Calculated volume per atom and density of crystals with the zinc-blende structure

The table below lists the volume per atom and density of 17 crystals with the zinc-blende structure, calculated with PBE0 in VASP 6.6.1. The mean atomic mass requires no calculation of the kind reported here, since it is fixed by the chemical formula.

| crystal | volume per atom (Å³) | density (g/cm³) | mean atomic mass (u) |
|---|---|---|---|
| HfN | 14.5 | 11.04 | 96 |
| HgSe | 29.7 | 7.82 | 140 |
| HgTe | 35.5 | 7.67 | 164 |
| HgS | 26.1 | 7.40 | 116 |
| CdTe | 35.3 | 5.64 | 120 |
| ZnSe | 23.2 | 5.17 | 72 |
| BeTe | 22.4 | 5.07 | 68 |
| CdS | 25.6 | 4.70 | 72 |
| SnSe | 38.1 | 4.31 | 99 |
| GaP | 20.4 | 4.10 | 50 |
| BN | 5.8 | 3.54 | 12 |
| AlN | 10.4 | 3.27 | 20 |
| MgSe | 26.3 | 3.26 | 52 |
| GaF | 22.7 | 3.24 | 44 |
| MgO | 11.8 | 2.83 | 20 |
| RbBr | 57.9 | 2.37 | 83 |
| MgS | 22.6 | 2.07 | 28 |

On the whole, a larger volume per atom is accompanied by a higher mean atomic mass. An exception is MgSe. Its volume per atom (26.3 Å³) is larger than that of HfN (14.5 Å³), yet its mean atomic mass, 52 u, is lower than the 96 u of HfN. Crystals that contain nitrogen, 3 in number, show a mean volume per atom of 10.2 Å³, while the others show 28.4 Å³.